For 8 single layers, the energy above the bulk, mean nearest-neighbour distance and band gap were computed at the r2SCAN+D3(BJ) level with VASP. The values are given in the table.

| crystal | energy above the bulk (J/m²) | mean nearest-neighbour distance (Å) | band gap (eV) |
|---|---|---|---|
| NbSnSe4 | 0.4 | 2.6272 | 0.0 |
| Zn3SiSe | 0.4 | 2.4362 | 0.0 |
| ZnSn5O6 | 0.4 | 2.1199 | 3.0 |
| ScInSe3 | 0.4 | 2.5774 | 1.2 |
| GaInS2 | 0.3 | 2.4294 | 2.4 |
| AuBr | 0.3 | 2.4834 | 2.3 |
| W2TeSe3 | 0.4 | 2.5618 | 1.5 |
| GaSb3Te2SeS3 | 0.3 | 2.6195 | 0.7 |

Of the crystals listed, NbSnSe4 had the largest mean nearest-neighbour distance (2.6272 Å) and ZnSn5O6 the smallest (2.1199 Å). The data showed a general tendency for the band gap to be smaller where the mean nearest-neighbour distance was larger.

The tendency did not hold for ScInSe3 compared with Zn3SiSe: with a larger mean nearest-neighbour distance (2.5774 Å against 2.4362 Å), ScInSe3 had a larger band gap, 1.2 eV against 0.0 eV. Despite a similar mean nearest-neighbour distance, 2.4362 Å for Zn3SiSe and 2.4294 Å for GaInS2, their band gap differed markedly, at 0.0 eV and 2.4 eV.